### Minimum direct gap and formation energy of crystals that contain boron

The minimum direct gap and formation energy in this table came from r2SCAN calculations run in the unnamed code, one for each of the 12 crystals that contain boron.

| crystal | minimum direct gap (eV) | formation energy (eV/atom) |
|---|---|---|
| TaBO4 (I4_1/amd) | 4.074 | -2.93 |
| AgBF4 (Cmcm) | 3.787 | -2.51 |
| InBO3 (R-3c) | 4.035 | -2.29 |
| BSbO4 (I4_1/amd) | 2.432 | -1.79 |
| B6PN5 (P31m) | 4.041 | -0.82 |
| Al2InBN4 (P-42m) | 2.506 | -0.82 |
| LiAgB2S4 (I-4) | 2.834 | -0.64 |
| GaCu2BS4 (I-42m) | 1.024 | -0.56 |
| CuBS2 (I-42d) | 1.952 | -0.47 |
| AuBS2 (I-42d) | 1.994 | -0.15 |
| AlInBAs3 (Imm2) | 0.480 | -0.13 |
| B3SbAsP (P3m1) | 1.648 | 0.02 |

The highest formation energy in the table belonged to B3SbAsP (0.02 eV/atom), and the lowest formation energy belonged to TaBO4 (-2.93 eV/atom). Crystals whose minimum direct gap was larger usually had a formation energy that was lower, with some exceptions.

B6PN5 and AgBF4 were among the cases that broke the trend. With 4.041 eV, B6PN5 had a minimum direct gap that was larger than the 3.787 eV of AgBF4, and still its formation energy of -0.82 eV/atom was higher than the -2.51 eV/atom of AgBF4. With almost equal minimum direct gaps (4.074 eV for TaBO4, 4.041 eV for B6PN5), the two still differed clearly in formation energy, -2.93 eV/atom against -0.82 eV/atom. The 3 crystals that contain oxygen had a mean formation energy of -2.34 eV/atom, compared with -0.68 eV/atom for the others.

Calculations like these did not tell us whether all of these crystals can be made, and some of them exist only on paper.